## Calculated change in volume per atom, distance to the site's neighbours and maximum gap near the Fermi level of point defects in crystals that contain silicon

Listed: change in volume per atom, distance to the site's neighbours and maximum gap near the Fermi level of 14 point defects in crystals that contain silicon. All values were calculated with PBEsol in GPAW.

| crystal | crystal structure | defect | change in volume (%) | mean distance to neighbours (Å) | max. gap near the Fermi level (eV) |
|---|---|---|---|---|---|
| CsSi | I4_1/acd | K-doped, cell of 32 atoms | -0.96 | 3.7548 | 1.10 |
| Si2Ge | Cm | As-doped, cell of 24 atoms | 0.26 | 2.4612 | 0.24 |
| SiGe2 | C2/m | 12.5% Al | 0.95 | 2.4499 | 0.26 |
| Si3Ge | Pmma | 12.5% P | -1.17 | 2.3451 | 0.35 |
| SiGeSnN4 | Cm | In-doped, cell of 28 atoms | 0.32 | 2.1598 | 0.94 |
| Si3Ge3N8 | R3 | In-doped, cell of 28 atoms | 4.26 | 2.0881 | 2.29 |
| Si3N4 | I-43d | 8.33% In | 4.49 | 2.0629 | 3.60 |
| SiGeO4 | Cmmm | B-doped, cell of 24 atoms | 1.50 | 1.9729 | 2.84 |
| SiC | zinc blende | 12.5% N | -1.42 | 1.9210 | 0.72 |
| SiO2 | I4_1/amd | Ge-doped, cell of 30 atoms | 2.05 | 1.8666 | 5.11 |
| Si5GeN8 | I-4 | Al-doped, cell of 28 atoms | 1.52 | 1.8632 | 3.51 |
| SrSi6N8 | Imm2 | 12.5% C | 1.71 | 1.7926 | 1.91 |
| TiSiO4 | P321 | 12.5% N | 3.24 | 1.7915 | 2.69 |
| Cd4SiGeO8 | P3m1 | 6.25% F | 2.48 | 1.6669 | 0.80 |

Of all entries, the change in volume per atom is largest for Si3N4 with 8.33% In, at 4.49 %, and smallest for SiC with 12.5% N, at -1.42 %. Crystals with a larger change in volume per atom mostly have a larger maximum gap near the Fermi level as well. Cd4SiGeO8 with 6.25% F and B-doped SiGeO4 run against this. Cd4SiGeO8 with 6.25% F has the larger change in volume per atom (2.48 % against 1.50 %), but its maximum gap near the Fermi level, 0.80 eV, is smaller than the 2.84 eV of B-doped SiGeO4.